### Data on maximum atomic spin moment and refractive index at 193 nm for crystals that contain oxygen

Values of maximum atomic spin moment and refractive index at 193 nm are given for 7 crystals that contain oxygen. All were calculated with PBEsol in VASP.

```
crystal                    max. spin moment of an atom (μB)  refractive index at 193 nm
TiNiO3 (R-3)                                            1.5                       1.500
CeGaO3 (cubic perovskite)                               1.0                       2.791
NdGaO3 (cubic perovskite)                               2.9                       2.795
Hf2FeNiO6 (R3)                                          3.7                       2.277
ZnCuO2 (P3m1)                                           0.5                       1.795
Ti2FeNiO6 (R3)                                          3.6                       1.679
VInO3 (R3c)                                             1.8                       1.955
```

Between maximum atomic spin moment and refractive index at 193 nm there is no evident correlation here. The 3 crystals that contain nickel have a mean refractive index at 193 nm of 1.819, the remaining ones a mean of 2.334.